## Values of bulk modulus and density of states near the Fermi level for crystals of the CdI2 type

Here 11 crystals of the CdI2 type are listed with bulk modulus and density of states near the Fermi level. These values were calculated in the unnamed plane-wave code with r2SCAN.

```
crystal  bulk modulus (GPa)  DOS within 0.2 eV of the Fermi level (states/eV per atom)
Ag2F                     96                                                      0.113
SrSi2                    60                                                      0.173
Nb2C                    233                                                      0.332
Ga2Au                    70                                                      0.332
Nb2Si                   155                                                      0.477
NbMo2                   239                                                      0.508
Hf2C                    148                                                      0.615
V2B                     194                                                      0.685
NbRe2                   309                                                      0.746
TiW2                    239                                                      0.978
TiMo2                   208                                                      0.994
```

The density of states near the Fermi level is highest for TiMo2 (0.994 states/eV per atom). It is lowest for Ag2F (0.113 states/eV per atom). Crystals with a higher density of states near the Fermi level mostly have a higher bulk modulus as well. The rule has exceptions. Compare Hf2C with Nb2C. The density of states near the Fermi level of Hf2C is higher: 0.615 states/eV per atom against 0.332 states/eV per atom. The bulk modulus of Hf2C is lower: 148 GPa against 233 GPa.